In this exercise we work with 11 crystals of four elements, whose formation energy, mean nearest-neighbour distance and bulk modulus were computed at the PBE level in Quantum ESPRESSO 7.5.

| crystal | structure | formation energy (eV/atom) | mean nearest-neighbour distance (Å) | bulk modulus (GPa) |
|---|---|---|---|---|
| V2MnCoP2 | R3m | -0.654 | 2.295 | 208 |
| Sc2AlInO6 | R3 | -2.843 | 1.995 | 174 |
| La2AlGaO6 | R-3 | -2.956 | 2.038 | 171 |
| Li2TaSbO6 | R-3 | -2.149 | 1.979 | 148 |
| Y2GaInN4 | P-42m | -0.724 | 2.111 | 121 |
| Al2BP2N | P3m1 | -0.481 | 1.958 | 113 |
| SrTi2PbO6 | P4mm | -2.714 | 2.025 | 75 |
| AlGaInP3 | P3m1 | -0.398 | 2.413 | 71 |
| In2BAs2P | I-4m2 | 0.094 | 2.389 | 68 |
| BaCd2SeC | P3m1 | -0.066 | 2.600 | 49 |
| NaLiPtH4 | I-4m2 | -0.378 | 1.866 | 27 |

Reading down the column, V2MnCoP2 has the highest bulk modulus, 208 GPa, and NaLiPtH4 the lowest, 27 GPa. Next, set bulk modulus against formation energy. On the whole, the crystals with a higher bulk modulus are those with a lower formation energy. V2MnCoP2 runs against this trend. Its bulk modulus is higher than that of SrTi2PbO6 (208 GPa against 75 GPa), yet its formation energy is higher (-0.654 eV/atom against -2.714 eV/atom).